### Calculated Fermi velocity, density and density of states near the Fermi level of crystals that contain ruthenium

This table covers 11 crystals that contain ruthenium. The columns give Fermi velocity, density and density of states near the Fermi level, calculated with LDA in SIESTA. The column for mean atomic mass is not a result of the calculations. It is taken from the formula.

| crystal | mean atomic mass (u) | mean Fermi velocity (×10⁵ m/s) | density (g/cm³) | DOS within 0.2 eV of the Fermi level (states/eV per atom) |
|---|---|---|---|---|
| CoNiRu2 (P3m1) | 79.94 | 3.07 | 11.257 | 1.2 |
| Pt3Ru (P4/mmm) | 171.58 | 3.71 | 19.899 | 1.3 |
| RuN (zinc blende) | 57.54 | 4.59 | 8.451 | 0.6 |
| Ga2RhRu (Heusler) | 85.86 | 7.82 | 10.844 | 0.3 |
| MnAlRu2 (Heusler) | 71.02 | 3.22 | 9.352 | 0.3 |
| MgRuP2 (R3m) | 46.83 | 3.61 | 3.885 | 0.8 |
| Ru3W (Pmmm) | 121.76 | 4.27 | 14.669 | 0.9 |
| CuAgRu (P3m1) | 90.83 | 4.09 | 11.147 | 0.9 |
| Ga2Ru (P4/mmm) | 80.17 | 8.80 | 8.175 | 0.3 |
| IrRu (P4/nmm) | 146.64 | 6.62 | 18.046 | 0.9 |
| TaAlCoRu (Pmmm) | 91.98 | 2.90 | 11.456 | 0.8 |

The density is highest for Pt3Ru (19.899 g/cm³) and lowest for MgRuP2 (3.885 g/cm³). Sorted by density, the crystals show a mostly rising mean atomic mass. A crystal with a higher density usually has a higher mean atomic mass.

CoNiRu2 does not follow this. Its density is higher than that of Ga2RhRu, 11.257 g/cm³ against 10.844 g/cm³. Yet its mean atomic mass is lower: 79.94 u against 85.86 u. Why is Ga2RhRu less dense than CoNiRu2, with heavier atoms? Its volume per atom is larger, 13.147 Å³ against 11.793 Å³. Since density is mean atomic mass over volume per atom, this fully explains it. A further exception follows. MnAlRu2 has a higher density than Ga2Ru (9.352 g/cm³ against 8.175 g/cm³). Its mean atomic mass is lower (71.02 u against 80.17 u). Ga2Ru is less dense than MnAlRu2 although its atoms are heavier. They take up more room (16.284 Å³ per atom against 12.610 Å³). That is the whole reason, since density is mean atomic mass over volume per atom.